We report the maximum atomic spin moment and maximum gap near the Fermi level of 7 magnesium vacancies, calculated at the PBE level with CP2K 2026.2. Structural relaxation was done separately, with PBEsol.

| crystal | crystal structure | defect | max. spin moment of an atom (μB) | max. gap near the Fermi level (eV) |
|---|---|---|---|---|
| MgGa2O4 | Imma | Mg vacancy, cell of 27 atoms | 0.405 | 2.0 |
| Mg2Ti3O8 | P6_3mc | Mg vacancy (4-fold site), cell of 25 atoms | 0.668 | 1.8 |
| Mg2Zn3O5 | R3m | Mg vacancy (site 1 of 2), cell of 29 atoms | 0.000 | 1.6 |
| CaMgO2 | R-3m | Mg vacancy, cell of 27 atoms | 0.273 | 4.7 |
| MgZnO2 | R-3m | Mg vacancy, cell of 27 atoms | 0.206 | 2.7 |
| Mg4SiGeO8 | P3m1 | Mg vacancy (site 1 of 2), cell of 27 atoms | 0.418 | 3.7 |
| MgAl2O4 | Imma | Mg vacancy, cell of 27 atoms | 0.366 | 4.1 |

Here the maximum gap near the Fermi level and the maximum atomic spin moment appear largely unrelated.